Table: volume per atom and density of crystals of space group R-3m

Listed below are the volume per atom and density of 9 crystals of space group R-3m, as calculated with PET-OMat-S in UPET 0.3.1. The mean atomic mass is taken from the formula of each crystal rather than from the calculations.

| crystal | mean atomic mass (u) | volume per atom (Å³) | density (g/cm³) |
|---|---|---|---|
| Si7Ge | 33.7 | 20.8 | 2.689 |
| K3NaCrCl6 | 36.8 | 30.1 | 2.033 |
| Al4CoCu | 38.4 | 15.6 | 4.082 |
| CeSnO4 | 53.8 | 12.6 | 7.101 |
| HfNb3N4 | 64.2 | 11.2 | 9.500 |
| Ta2WB6 | 67.8 | 9.1 | 12.362 |
| TlAsS2 | 85.9 | 23.4 | 6.103 |
| AgAuBr2 | 116.2 | 24.6 | 7.828 |
| Bi3Sb2Te5 | 150.8 | 32.0 | 7.833 |

The density is highest for Ta2WB6 (12.362 g/cm³) and lowest for K3NaCrCl6 (2.033 g/cm³). Crystals with a higher mean atomic mass mostly have a higher density as well. An exception: TlAsS2 has a mean atomic mass of 85.9 u and HfNb3N4 one of 64.2 u, so the mean atomic mass of TlAsS2 is higher. Even so, the density of TlAsS2 (6.103 g/cm³) is lower than that of HfNb3N4 (9.500 g/cm³). TlAsS2 is less dense than HfNb3N4 even though its atoms are heavier. This comes down to volume per atom alone, with 23.4 Å³ for TlAsS2 against 11.2 Å³ for HfNb3N4.